## Calculated minimum direct gap and ionisation energy for films that contain germanium

Calculations with LDA, performed in GPAW, provide the minimum direct gap and ionisation energy of the 12 films that contain germanium tabulated below. The underlying structures are those obtained from an earlier relaxation with PBEsol.

```
crystal         crystal structure                     film  minimum direct gap (eV)  ionisation energy (eV)
GeTe(100)                       –  12 Å, Ge at the surface                     0.55                   4.479
GeSe2(110)                   Pa-3                    9.6 Å                     0.67                   4.753
GeSnTe2(11-20)               C2/m                    4.3 Å                     0.73                   4.498
SiGe(110)             zinc blende         17.7 Å, H-capped                     0.74                   4.521
Ge3Sn(11-20)                 P3m1         10.4 Å, H-capped                     0.75                   4.438
GeSnO4(001)                P2_1/c                    7.6 Å                     0.84                   7.399
GeS(11-20)                    R3m                    7.5 Å                     1.01                   5.034
ZnGeN2(100)                Pna2_1                    8.2 Å                     1.25                   5.912
BeGeAsP(11-20)                R3m                    3.8 Å                     1.39                   5.639
GeO2(0001)                 P3_121                    5.7 Å                     2.10                   8.439
TiGe2O6(001)                   C2                    5.8 Å                     2.48                   7.493
SiGeO4(001)                  P2_1                   14.1 Å                     2.91                   8.077
```

As a rule, though not without exceptions, a higher ionisation energy is accompanied by a larger minimum direct gap. The trend does not hold for all pairs. The ionisation energy of GeSe2(110) is higher than that of Ge3Sn(11-20) (4.753 eV against 4.438 eV), but its minimum direct gap is smaller (0.67 eV against 0.75 eV). With an ionisation energy of 7.399 eV, GeSnO4(001) is nearly matched by TiGe2O6(001) (7.493 eV) in this respect, yet the minimum direct gap differs markedly, being 0.84 eV for GeSnO4(001) and 2.48 eV for TiGe2O6(001).